Calculations with PBE in VASP supplied the mean nearest-neighbour distance, band gap and density of the 9 crystals that contain lithium shown in the table.

| crystal | mean nearest-neighbour distance (Å) | band gap (eV) | density (g/cm³) |
|---|---|---|---|
| Li4CuAgAs2 (R3m) | 2.62 | 0.000 | 4.9 |
| Li6AgHg (P4/mmm) | 2.81 | 0.000 | 4.2 |
| LiGa (Fd-3m) | 2.71 | 0.000 | 4.2 |
| Li2MgMn3O8 (R-3m) | 1.93 | 0.955 | 3.9 |
| Li2ZnGe (Cmcm) | 2.60 | 0.000 | 3.7 |
| Li2ZnCl4 (spinel) | 2.39 | 4.142 | 2.6 |
| Li4SeS (P4/mmm) | 2.52 | 2.973 | 2.3 |
| Li10PNCl4 (Pm) | 2.26 | 1.252 | 1.6 |
| LiMg (R-3m) | 3.09 | 0.000 | 1.2 |

As the band gap increases, the mean nearest-neighbour distance tends to decrease. One departure from the trend concerns Li2ZnCl4 and Li2MgMn3O8. The band gap is 4.142 eV for Li2ZnCl4 and 0.955 eV for Li2MgMn3O8, while the mean nearest-neighbour distance is 2.39 Å and 1.93 Å respectively, so the mean nearest-neighbour distance of Li2ZnCl4 is larger. Among the crystals listed, LiMg has the largest mean nearest-neighbour distance, at 3.09 Å, and Li2MgMn3O8 the smallest mean nearest-neighbour distance, at 1.93 Å. As is common for PBE, the calculated band gaps tend to fall below the measured ones.